Table of Debye temperature, shear modulus and mean nearest-neighbour distance for crystals with the zinc-blende structure

Listed are 10 crystals with the zinc-blende structure with their Debye temperature, shear modulus and mean nearest-neighbour distance, each calculated with MACE-MPA-0 in MACE.

\begin{tabular}{lrrr}
\hline
crystal & elastic Debye temperature (K) & shear modulus (GPa) & mean nearest-neighbour distance (Å) \\
\hline
HgSe & 142.06 & 13.29 & 2.72 \\
AlN & 907.51 & 116.00 & 1.91 \\
BSb & 401.61 & 60.40 & 2.30 \\
SiSn & 268.46 & 26.16 & 2.61 \\
InBi & 132.72 & 12.50 & 2.94 \\
HgO & 94.51 & 5.23 & 2.30 \\
SrO & 237.26 & 15.13 & 2.45 \\
InSb & 177.74 & 16.91 & 2.86 \\
BN & 1703.62 & 307.04 & 1.57 \\
InAs & 211.76 & 20.48 & 2.68 \\
\hline
\end{tabular}

Crystals with a higher Debye temperature tend to have a smaller mean nearest-neighbour distance. The tendency does not hold for InAs and HgO: the Debye temperature of InAs is higher (211.76 K against 94.51 K), but its mean nearest-neighbour distance, 2.68 Å, is larger than that of HgO, 2.30 Å. Of the crystals listed, InBi has the largest mean nearest-neighbour distance, at 2.94 Å, and BN the smallest mean nearest-neighbour distance, at 1.57 Å. In the series InAs 2.68 Å, InSb 2.86 Å, InBi 2.94 Å, one element descends its group and the mean nearest-neighbour distance grows steadily.